Calculated effective electron mass and band gap of crystals of space group C2

The table lists the effective electron mass and band gap of 14 crystals of space group C2, calculated with mBJ in VASP. Before these calculations, the structures were relaxed with PBEsol.

| crystal | electron mass (mₑ) | band gap (eV) |
|---|---|---|
| SiGeSn2O8 | 0.652 | 4.8 |
| YScSi2O7 | 3.140 | 6.1 |
| GeSnO4 | 0.725 | 4.7 |
| ZrSnO4 | 0.925 | 4.6 |
| Hf3Si2Ge2SnO16 | 0.630 | 4.9 |
| SnCO4 | 0.569 | 2.8 |
| MgHgAs2O7 | 0.434 | 3.3 |
| Si3Ge2SnN8 | 0.343 | 3.5 |
| SiGe2SnO8 | 0.792 | 5.1 |
| Hf2GeO6 | 1.264 | 6.2 |
| Si2CO6 | 0.597 | 8.6 |
| MgZnAs2O7 | 0.477 | 4.4 |
| HfSiGe2O8 | 0.853 | 7.2 |
| In2Cu2SeS3 | 0.145 | 0.6 |

- The largest band gap belongs to Si2CO6 (8.6 eV), the smallest band gap to In2Cu2SeS3 (0.6 eV).
- A larger band gap generally goes with a larger effective electron mass.
- An exception: Si2CO6, with a larger band gap than ZrSnO4 (8.6 eV against 4.6 eV), has an effective electron mass of 0.597 mₑ, which is smaller than the 0.925 mₑ of ZrSnO4.